## Computed density and volume per atom of crystals of space group P3m1

Here 16 crystals of space group P3m1 are listed with density and volume per atom. These values were calculated in SevenNet 0.13.0 with SevenNet-0+D3(BJ). The column of mean atomic mass needs no calculation. The formula fixes it.

```
crystal      density (g/cm³)  mean atomic mass (u)  volume per atom (Å³)
Bi4Sb2Te5Se              7.7                 149.7                 32.28
BaInAs                   5.7                 109.0                 31.93
GaIn3Te2Se2              5.5                 103.4                 31.14
In4TeSe2S                5.4                  97.1                 30.02
SrInAs                   5.3                  92.5                 29.02
CaInAs                   4.8                  76.6                 26.42
Ga4TeSe2S                4.9                  74.6                 25.03
HfSn3SeS7                5.2                  69.8                 22.42
Zn3CdSe2S2               4.9                  66.3                 22.41
LaYO3                    6.1                  55.2                 14.96
GaInN2                   6.5                  53.1                 13.58
TiSnS4                   4.0                  49.1                 20.54
AlGaIn2N4                6.0                  47.8                 13.31
LaScO3                   5.6                  46.4                 13.81
Zn2NCl                   4.4                  45.1                 17.05
NaYSO                    2.7                  40.0                 24.88
```

- The volume per atom is largest for Bi4Sb2Te5Se (32.28 Å³). It is smallest for AlGaIn2N4 (13.31 Å³).
- Where the mean atomic mass is higher, the volume per atom is usually larger too.
- The tendency fails for LaYO3 and NaYSO. The mean atomic mass is 55.2 u for LaYO3 and 40.0 u for NaYSO. The volume per atom is 14.96 Å³ for LaYO3 and 24.88 Å³ for NaYSO, so that of LaYO3 is smaller.
- The series CaInAs 26.42 Å³, SrInAs 29.02 Å³, BaInAs 31.93 Å³ differs in one element only, taken from one group. Each step down raises the volume per atom.
- In the table, 3 crystals contain nitrogen. Their mean volume per atom is 14.65 Å³, against 24.99 Å³ for the rest.

Not every crystal listed here is known to be makeable. Some exist only as calculated structures.